## Table of formation energy and volume per atom for crystals of space group Imma

Below are 16 crystals of space group Imma. Their formation energy and volume per atom were computed at the PBEsol level with VASP. Note on the mass column: it comes from the formula alone, not from the calculations.

| crystal | mean atomic mass (u) | formation energy (eV/atom) | volume per atom (Å³) |
|---|---|---|---|
| ScAlO3 | 23.99 | -3.32 | 9.48 |
| NbVC2 | 41.97 | -0.52 | 9.95 |
| Nb2CN | 52.96 | -0.95 | 10.79 |
| CrWO6 | 41.48 | -1.79 | 14.22 |
| BaPbO3 | 78.51 | -1.80 | 15.81 |
| YNiIr | 113.27 | -0.66 | 16.09 |
| Si4C | 24.87 | 0.49 | 16.32 |
| ZrAlPd | 74.88 | -0.75 | 16.72 |
| CuAgHg | 124.00 | 0.13 | 16.80 |
| SnSO | 55.59 | -0.98 | 18.46 |
| WSe3 | 105.19 | -0.08 | 22.47 |
| HfSnS4 | 70.91 | -0.95 | 22.77 |
| HfSnSe4 | 102.18 | -0.78 | 25.71 |
| TiSnTe4 | 112.83 | -0.37 | 29.65 |
| WSnTe4 | 135.49 | 0.02 | 31.01 |
| HfSnTe4 | 134.60 | -0.42 | 31.15 |

A tendency appears when we sort by the volume per atom. As the volume per atom becomes larger, the mean atomic mass mostly becomes higher. An exception to the trend: HfSnS4 has a larger volume per atom than YNiIr (22.77 Å³ against 16.09 Å³), but a lower mean atomic mass (70.91 u against 113.27 u).